## Net spin moment per atom, ionisation energy, electron affinity and band gap for a set of films that contain oxygen

Using HSE06 in VASP, we obtained the net spin moment per atom, ionisation energy, electron affinity and band gap of 9 films that contain oxygen. The table shows them. We used structures relaxed with PBEsol.

```
crystal        crystal structure                    film  net moment per atom (μB)  ionisation energy (eV)  electron affinity (eV)  band gap (eV)
Gd2O3(0001)                P-3m1                  17.5 Å                     2.800                   6.951                    1.69            5.3
GdScO3(11-20)                  –  7 Å, Sc at the surface                     1.400                   5.967                    1.83            4.1
LaGdO3(11-20)                  –  7 Å, La at the surface                     1.400                   4.511                    0.95            3.6
GdGaO3(11-20)                  –  7 Å, Ga at the surface                     1.400                   7.484                    4.34            3.1
Nd2O3(0001)                P-3m1                   6.0 Å                     1.200                   5.921                    1.90            4.0
MnWO4(001)                  P2/c                  10.0 Å                     0.833                   6.689                    4.03            2.7
Ta2FeO6(100)            P4_2/mnm                   4.8 Å                     0.444                   6.635                    4.50            2.1
NiWO4(110)                  P2/c                   7.1 Å                     0.333                   8.722                    5.33            3.4
MoSnO4(110)               I4_1md                   4.7 Å                     0.000                   7.303                    3.53            3.8
```

A trend links the two properties. When the electron affinity is larger, the net spin moment per atom is usually smaller. GdGaO3(11-20) and Nd2O3(0001) go against this trend. The electron affinity of GdGaO3(11-20) is larger (4.34 eV against 1.90 eV). Yet its net spin moment per atom is larger: 1.400 μB against 1.200 μB. Gd2O3(0001) has the largest net spin moment per atom, 2.800 μB. MoSnO4(110) has the smallest net spin moment per atom, 0.000 μB.